Computed density and mean nearest-neighbour distance in crystals of space group P-6m2

Below are 13 crystals of space group P-6m2. Their density and mean nearest-neighbour distance come from LDA calculations run in VASP 6.6.1. The mean atomic mass is read off the formula, so it does not depend on the calculations.

| crystal | density (g/cm³) | mean nearest-neighbour distance (Å) | mean atomic mass (u) |
|---|---|---|---|
| Mn3Fe3Sn2 | 9.3 | 2.464 | 71.22 |
| Zr3HfN4 | 9.2 | 2.252 | 63.52 |
| TaPbS2 | 9.0 | 2.557 | 113.07 |
| Cr3Ge2 | 7.6 | 2.299 | 60.25 |
| Ti2Nb3N5 | 7.3 | 2.161 | 44.45 |
| ZrNi6Si4 | 7.2 | 2.283 | 50.52 |
| TiWSe2S2 | 6.7 | 2.456 | 75.63 |
| NbWS4 | 6.3 | 2.419 | 67.50 |
| Lu2ScGaSe6 | 6.2 | 2.596 | 93.84 |
| InTe | 6.0 | 2.781 | 121.21 |
| InSe | 5.8 | 2.625 | 96.90 |
| Ga2TeSe | 5.5 | 2.475 | 86.50 |
| Y2ScAlO6 | 4.7 | 1.993 | 34.57 |

Of the crystals in the table, InTe has the largest mean nearest-neighbour distance, 2.781 Å, and Y2ScAlO6 the smallest, 1.993 Å. In most cases a crystal whose mean atomic mass is higher than another's also has a mean nearest-neighbour distance that is larger. This does not hold for Zr3HfN4 against Cr3Ge2. With 63.52 u its mean atomic mass is higher than the 60.25 u of Cr3Ge2, but its mean nearest-neighbour distance is smaller: 2.252 Å compared with 2.299 Å.